## Crystals with the zinc-blende structure: lattice parameter a, density and band gap

The following lattice parameter a, density and band gap values were obtained from SIESTA calculations with BLYP+D3(BJ). The set comprised 6 crystals with the zinc-blende structure.

```
crystal   a (Å)  density (g/cm³)  band gap (eV)
AlP      5.4722            2.349            1.8
ZnSe     5.6956            5.189            1.4
CdSe     6.1285            5.523            0.7
HgTe     6.4956            7.954            0.0
HgS      5.9075            7.496            0.0
HgSe     6.1460            7.998            0.0
```

A higher density mostly went together with a larger lattice parameter a. Against the tendency, HgS shows a higher density than CdSe (7.496 g/cm³ vs. 5.523 g/cm³), while its lattice parameter a is smaller (5.9075 Å vs. 6.1285 Å). The lattice parameter a was largest for HgTe (6.4956 Å) and smallest for AlP (5.4722 Å).